Below are the ionisation energy, minimum direct gap and electron affinity of 8 single layers. They were calculated, not measured. The method was TPSS, and the program was VASP. The geometries come from a prior relaxation with rev-vdW-DF2.

| crystal | ionisation energy (eV) | minimum direct gap (eV) | electron affinity (eV) |
|---|---|---|---|
| BN | 5.791 | 4.828 | 0.980 |
| GeSn3O4 | 5.467 | 2.969 | 2.557 |
| GeS | 4.973 | 1.893 | 3.279 |
| WTe2 | 4.745 | 1.118 | 3.627 |
| WMoS4 | 5.863 | 1.782 | 4.082 |
| SnSb2Te4 | 4.890 | 0.847 | 4.226 |
| Sb2Se3 | 5.245 | 0.917 | 4.372 |
| TlAuI4 | 6.012 | 0.817 | 5.201 |

The minimum direct gap ranges from 0.817 eV for TlAuI4 to 4.828 eV for BN. Crystals with a larger electron affinity mostly have a smaller minimum direct gap. Compare WMoS4 with WTe2. WMoS4 has the larger electron affinity of the two, 4.082 eV against 3.627 eV. Its minimum direct gap is still larger, 1.782 eV against 1.118 eV. This pair is an exception.